The table covers 7 crystals of space group Pm that contain oxygen. Their formation energy, volume per atom and band gap were obtained from calculations with PBEsol in the unnamed plane-wave code. No calculation is involved in the mean atomic mass. It is fixed by the formula.

| crystal | mean atomic mass (u) | formation energy (eV/atom) | volume per atom (Å³) | band gap (eV) |
|---|---|---|---|---|
| Ba2VBiO6 | 63.06 | -2.195 | 18.15 | 0.00 |
| WSiO5 | 41.70 | -2.228 | 13.50 | 2.66 |
| CdCu3O4 | 45.88 | -0.549 | 11.79 | 0.00 |
| Li4Hg2SiGeO8 | 41.10 | -1.812 | 11.53 | 1.39 |
| Li4Cd2SiGeO8 | 30.08 | -2.021 | 11.29 | 2.65 |
| ZrHf2TiO8 | 52.01 | -3.394 | 11.09 | 3.05 |
| Li4Zn2SiGeO8 | 24.20 | -2.128 | 10.41 | 3.46 |

A larger volume per atom mostly goes with a smaller band gap. WSiO5 has a larger volume per atom than Li4Hg2SiGeO8, 13.50 Å³ against 11.53 Å³, but a larger band gap, 2.66 eV against 1.39 eV. This runs against the trend. Li4Zn2SiGeO8 3.46 eV, Li4Cd2SiGeO8 2.65 eV, Li4Hg2SiGeO8 1.39 eV: with one element moving down its group, the band gap drops at every step. Crystals that contain silicon, 4 in total, average 2.54 eV in band gap. The remaining crystals average 1.02 eV.

With PBEsol, calculated band gaps usually come out smaller than measured. Calculations of this kind say nothing about synthesisability. Some of the crystals listed are known only on paper.